These are calculated values, not measured ones: volume per atom and density for 11 crystals that contain aluminium, computed with SevenNet-0 using SevenNet. The calculations do not produce the mean atomic mass. It is taken from the formula.

```
crystal     structure  mean atomic mass (u)  volume per atom (Å³)  density (g/cm³)
AlIn4Sb2P3        R3m                  82.3                29.117            4.692
AlIn2As3           Cm                  80.2                27.489            4.846
La3AlO6          P3m1                  54.0                14.818            6.048
Al2Ru          P4/mmm                  51.7                16.663            5.150
YAlIn2N4         Pmm2                  50.2                12.573            6.629
LaAlO3           Imma                  42.8                11.144            6.374
YScAl2N4           Cm                  30.5                11.170            4.531
AlGaO3            R32                  28.9                 9.410            5.107
YSc2Al3O9        Cmmm                  26.9                10.068            4.439
Li2AlGaO4          Pc                  21.8                10.826            3.347
BeAl          WC type                  18.0                12.729            2.348
```

There is a tendency for the volume per atom to be larger where the mean atomic mass is higher. An exception to this is LaAlO3 compared with BeAl. Its mean atomic mass is higher (42.8 u against 18.0 u), and still its volume per atom (11.144 Å³) is smaller than that of BeAl (12.729 Å³).